## Calculated Poisson's ratio, transverse speed of sound and longitudinal speed of sound across crystals of space group P3m1 that contain nitrogen

The values of Poisson's ratio, transverse speed of sound and longitudinal speed of sound in the table come from PET-OMat-S calculations in UPET 0.3.1 on 12 crystals of space group P3m1 that contain nitrogen.

```
crystal     Poisson's ratio  transverse speed of sound (km/s)  longitudinal speed of sound (km/s)
CdGeSbN                0.33                              1.92                               3.768
HfMoN                  0.30                              2.96                               5.511
HfTaNbN3               0.37                              2.61                               5.720
TiWN                   0.30                              3.17                               5.897
ZrHf4NbN6              0.28                              3.38                               6.074
HfTiMoN3               0.35                              2.98                               6.165
ScGa2N3                0.30                              3.74                               6.994
Al3GaIn2N6             0.27                              4.12                               7.302
Zr2WMo3N6              0.23                              4.51                               7.624
NbMoN2                 0.25                              4.75                               8.204
GaAlN2                 0.23                              5.04                               8.523
ScAlGaN3               0.26                              4.93                               8.603
```

Averaged over the 4 crystals that contain hafnium, the Poisson's ratio comes to 0.33, against 0.27 for the rest. A higher Poisson's ratio tends to go with a lower transverse speed of sound in this set. One exception involves ScAlGaN3 and Zr2WMo3N6. The Poisson's ratio of ScAlGaN3 is higher (0.26 against 0.23), but its transverse speed of sound is higher (4.93 km/s against 4.51 km/s).

Such calculations cannot settle whether each crystal here can be made, and a few of them exist only on paper.